## Density of states near the Fermi level and work function of sheets that contain sulfur

Below are calculated density of states near the Fermi level and work function for 11 sheets that contain sulfur. Method: optB86b-vdW, program: VASP. All structures come from an earlier relaxation with PBE+D3(BJ).

| crystal | form | DOS within 0.2 eV of the Fermi level (states/eV per atom) | work function (eV) |
|---|---|---|---|
| ReMo3S8 | single layer | 0.29 | 4.534 |
| HfTaTe2S2 | 2 layers | 0.51 | 4.810 |
| TaW3S8 | 2 layers | 0.31 | 5.883 |
| TaWS4 | 2 layers | 0.45 | 6.027 |
| ReMoSe2S2 | 2 layers | 0.41 | 4.692 |
| ReMoS4 | 2 layers | 0.46 | 4.584 |
| TaSnSe2S2 | 2 layers | 0.41 | 5.596 |
| NbWSn2S8 | single layer | 0.38 | 6.066 |
| TaS2 | single layer | 0.75 | 6.063 |
| MoSnS4 | 2 layers | 0.34 | 6.048 |
| TiSnSe2S2 | 2 layers | 0.24 | 6.057 |

Sorting by density of states near the Fermi level tells little about work function. The two look unrelated in this set. Splitting the table: 5 crystals contain tantalum, and their mean density of states near the Fermi level is 0.49 states/eV per atom, against 0.35 states/eV per atom for the remaining ones. TaS2 has the highest density of states near the Fermi level in the table at 0.75 states/eV per atom, and TiSnSe2S2 the lowest at 0.24 states/eV per atom.